**Crystals that contain oxygen and their effective hole masses**

I ran 18 crystals that contain oxygen through SIESTA 5.4.2 at the AM05 level. The table gives their effective hole masses. All crystal structures come from an earlier relaxation with PBE. I didn't calculate the mean atomic mass. It's taken from the formula of each crystal.

| crystal | hole mass (mₑ) | mean atomic mass (u) |
|---|---|---|
| HfTiPb2O6 (P4mm) | 0.6 | 73.68 |
| NbInSn2O6 (Amm2) | 0.6 | 54.11 |
| Ba2NbInO6 (Amm2) | 0.7 | 57.84 |
| LaLuO3 (I4/mcm) | 0.8 | 72.38 |
| NbInGe2O6 (Amm2) | 1.0 | 44.90 |
| BiAsO4 (I4_1/a) | 1.0 | 57.98 |
| LaScAl2O6 (I-42m) | 1.0 | 33.38 |
| NbSbH2O6 (R-3) | 1.1 | 31.27 |
| SiGe3O8 (Cmmm) | 1.3 | 31.16 |
| Sr3Ti2O7 (I4/mmm) | 1.4 | 39.22 |
| HfSiSn2O8 (Immm) | 1.7 | 47.67 |
| ZrHf3O8 (P1) | 1.8 | 62.89 |
| Zr3HfO8 (P1) | 1.8 | 48.35 |
| VGaO4 (Cmmm) | 1.9 | 30.78 |
| Zr2HfSiO8 (Cmmm) | 2.1 | 43.08 |
| MgCdSn2O6 (R3) | 2.3 | 47.01 |
| NaLiTa2O6 (R3) | 2.6 | 48.78 |
| LaLuO3 (P-3m1) | 3.8 | 72.38 |

I see no clear link between mean atomic mass and effective hole mass in this table. Of these crystals, 3 contain indium. Their mean effective hole mass is 0.8 mₑ, against 1.7 mₑ for the rest.